This table gives calculated values of the elastic constant C11 and bulk modulus for 19 crystals of two elements, with every calculation done in SIESTA at the PBEsol level.

```
crystal    structure  C11 (GPa)  bulk modulus (GPa)
TaN        rock salt      752.5              344.89
WO             Pm-3m      604.1              335.40
Pd3Pt     Cu3Au type      289.5              240.28
InPt3     Cu3Au type      296.8              227.35
HfNi2    cubic Laves      330.8              216.04
HfO2        P4_2/nmc      402.8              209.05
WO3           P6/mmm      388.8              184.70
TaZn2    cubic Laves      339.2              179.33
CuAu3     Cu3Au type      194.7              171.71
HfV2     cubic Laves      158.8              152.56
CaO        rock salt      228.8              113.80
PdS         P4_2/mmc      148.1              111.01
AlP        NiAs type      174.4              107.85
GaP      zinc blende      135.0               84.94
NaSn3     Cu3Au type       54.2               41.53
Sn4Pb          I-4m2       66.2               39.19
Na3P        P6_3/mmc       54.2               26.80
NaBr       rock salt       48.3               22.11
Ba2Mg         I4/mcm       29.1               17.52
```

Of all the crystals in the table, TaN has the highest elastic constant C11 at 752.5 GPa, while Ba2Mg has the lowest elastic constant C11 at 29.1 GPa. The bulk modulus and the elastic constant C11 appear to be linked, since a higher bulk modulus generally comes with a higher elastic constant C11 in this set. One exception can be seen when comparing Pd3Pt with WO3. Although Pd3Pt has the higher bulk modulus (240.28 GPa against 184.70 GPa), its elastic constant C11 of 289.5 GPa is lower than that of WO3, which is 388.8 GPa. This is not the only exception, as the values for InPt3 and HfO2 show too: at 227.35 GPa, the bulk modulus of InPt3 is higher than the 209.05 GPa of HfO2, but the elastic constant C11 of InPt3, 296.8 GPa, is lower than the 402.8 GPa of HfO2. A mean elastic constant C11 of 52.2 GPa is found for the 3 crystals that contain sodium, against 283.7 GPa for all the others.